Calculations with LDA in VASP gave the mean nearest-neighbour distance and minimum direct gap listed here. The table holds 9 crystals of space group Imma that contain oxygen.

```
crystal    mean nearest-neighbour distance (Å)  minimum direct gap (eV)
BaPbO3                                    2.26                     0.43
RbVCrO6                                   1.93                     0.97
Mg2PtO4                                   1.98                     1.11
MgSn2O4                                   2.08                     1.50
MgSi2O4                                   1.78                     1.95
MgGe2O4                                   1.92                     2.19
AlAgH2CO5                                 1.34                     2.59
NaAlH2CO5                                 1.34                     5.15
LiAlH2CO5                                 1.31                     5.20
```

There is a tendency here. A larger minimum direct gap mostly means a smaller mean nearest-neighbour distance. MgSn2O4 and RbVCrO6 are one exception. The minimum direct gap of MgSn2O4 is larger (1.50 eV against 0.97 eV). But its mean nearest-neighbour distance is larger (2.08 Å against 1.93 Å). The mean nearest-neighbour distance ranges from 1.31 Å for LiAlH2CO5 to 2.26 Å for BaPbO3. Now a series with one element going down a group: MgSi2O4 1.78 Å, MgGe2O4 1.92 Å, MgSn2O4 2.08 Å. The mean nearest-neighbour distance rises at each step.